For 14 films with (0001) faces that contain cobalt, the net spin moment per atom, density of states near the Fermi level and work function were calculated with PBEsol using GPAW, and the results are collected in the table below.

| crystal | crystal structure | film | net moment per atom (μB) | DOS within 0.2 eV of the Fermi level (states/eV per atom) | work function (eV) |
|---|---|---|---|---|---|
| FeCoNi(0001) | – | 12 Å, Fe at the surface | 1.550 | 1.4 | 5.31 |
| CoNiRu(0001) | – | 12 Å, Ru at the surface | 0.637 | 1.3 | 5.29 |
| Co2Cu3(0001) | – | 10 Å, Co at the surface | 0.667 | 0.9 | 5.29 |
| FeCo2(0001) | P-3m1 | 12.1 Å | 1.918 | 1.3 | 5.22 |
| Co3Mo(0001) | P6_3/mmc | 8.1 Å | 0.337 | 1.1 | 5.19 |
| CoPd(0001) | – | 8 Å, Pd at the surface | 0.933 | 1.0 | 5.19 |
| Co(0001) | hcp | 15.8 Å | 1.604 | 0.8 | 5.16 |
| FeCo(0001) | – | 8 Å, Fe at the surface | 1.998 | 1.2 | 5.15 |
| Co2Pd(0001) | – | 12 Å, Pd at the surface | 1.177 | 0.9 | 5.15 |
| CoNiCu(0001) | – | 12 Å, Cu at the surface | 0.750 | 1.0 | 5.07 |
| CoNi2(0001) | CdI2 type | 12.0 Å | 1.023 | 1.3 | 5.06 |
| Co3Si(0001) | P6_3/mmc | 7.9 Å | 0.851 | 1.4 | 5.03 |
| GaCo3(0001) | P6_3/mmc | 8.1 Å | 1.070 | 1.2 | 4.94 |
| TiCoO3(0001) | R-3 | 9.2 Å | 0.600 | 0.7 | 4.79 |

The largest net spin moment per atom in the table belongs to FeCo(0001) (1.998 μB). The smallest net spin moment per atom belongs to Co3Mo(0001) (0.337 μB). No clear relationship between the density of states near the Fermi level and the net spin moment per atom emerges from this table. Averaged over the 3 crystals that contain iron, the net spin moment per atom is 1.822 μB. For the remaining crystals the average is 0.877 μB.